# Crystals that contain aluminium: volume per atom, maximum zone-centre phonon frequency without LO shift and minimum optical phonon frequency

The table lists volume per atom, maximum zone-centre phonon frequency without LO shift and minimum optical phonon frequency for 8 crystals that contain aluminium. All values were calculated with PBEsol in GPAW 26.7.0.

```
crystal   structure  volume per atom (Å³)  max. phonon at Γ, no LO shift (cm⁻¹)  min. optical phonon at Γ (cm⁻¹)
Al2Ru        I4/mmm                 13.74                                450.75                              252
YAlS3          R-3c                 19.02                                404.81                             -112
Al2GaAs3       Imm2                 22.99                                356.12                               80
BaAlGe        P-6m2                 27.69                                341.64                               56
NbAl        WC type                 16.92                                341.07                              177
AlGaBi2        P3m1                 31.76                                285.90                               26
Al2Cu        I4/mmm                 14.34                                277.90                              166
Al3Sn      P6_3/mmc                 19.04                                239.25                               41
```

At the top for volume per atom stands AlGaBi2, with 31.76 Å³. At the bottom stands Al2Ru, with 13.74 Å³. Minimum optical phonon frequency and volume per atom run in opposite directions, as a rule. A higher minimum optical phonon frequency mostly comes with a smaller volume per atom. Exceptions exist. Take BaAlGe: its minimum optical phonon frequency, 56 cm⁻¹, is higher than that of YAlS3, -112 cm⁻¹. Yet its volume per atom, 27.69 Å³, is larger than that of YAlS3, 19.02 Å³.

Negative values in the table mark imaginary frequencies. An imaginary mode means the structure is not stable in this form.